Results for films with (0001) faces: minimum direct gap, electron affinity, surface energy and mean nearest-neighbour distance

I have now computed minimum direct gap, electron affinity, surface energy and mean nearest-neighbour distance for 6 films with (0001) faces with PBE, running GPAW 26.7.0, and the results are collected in the following table.

```json
[
  {"crystal": "Te(0001)", "crystal structure": "P3_221", "film": "6.0 Å", "minimum direct gap (eV)": 0.87, "electron affinity (eV)": 5.20, "surface energy (J/m²)": 0.2, "mean nearest-neighbour distance (Å)": 3.0884},
  {"crystal": "K3P(0001)", "crystal structure": "P6_3/mmc", "film": "10.1 Å", "minimum direct gap (eV)": 0.36, "electron affinity (eV)": 1.84, "surface energy (J/m²)": 0.2, "mean nearest-neighbour distance (Å)": 3.3601},
  {"crystal": "Li3Bi(0001)", "crystal structure": "P6_3/mmc", "film": "17.0 Å", "minimum direct gap (eV)": 0.92, "electron affinity (eV)": 2.37, "surface energy (J/m²)": 0.3, "mean nearest-neighbour distance (Å)": 2.7480},
  {"crystal": "LuF3(0001)", "crystal structure": "P-3c1", "film": "6.8 Å", "minimum direct gap (eV)": 6.61, "electron affinity (eV)": 2.26, "surface energy (J/m²)": 0.4, "mean nearest-neighbour distance (Å)": 2.2691},
  {"crystal": "Y2O3(0001)", "crystal structure": "P-3m1", "film": "17.7 Å", "minimum direct gap (eV)": 4.20, "electron affinity (eV)": 2.11, "surface energy (J/m²)": 0.7, "mean nearest-neighbour distance (Å)": 2.2778},
  {"crystal": "MgO(0001)", "crystal structure": "P6_3/mmc", "film": "6.3 Å", "minimum direct gap (eV)": 3.56, "electron affinity (eV)": 2.26, "surface energy (J/m²)": 0.8, "mean nearest-neighbour distance (Å)": 2.0342}
]
```

K3P(0001) comes out with the largest mean nearest-neighbour distance in the table, 3.3601 Å, while the smallest mean nearest-neighbour distance, 2.0342 Å, belongs to MgO(0001). Broadly, a crystal with a larger mean nearest-neighbour distance has a lower surface energy in these results.

The trend does not hold for Y2O3(0001) and LuF3(0001). Although the mean nearest-neighbour distance of Y2O3(0001) is larger (2.2778 Å compared with 2.2691 Å), its surface energy of 0.7 J/m² is higher than the 0.4 J/m² of LuF3(0001). LuF3(0001) and Y2O3(0001) have nearly the same mean nearest-neighbour distance (2.2691 Å and 2.2778 Å), yet their surface energy differs clearly, at 0.4 J/m² against 0.7 J/m².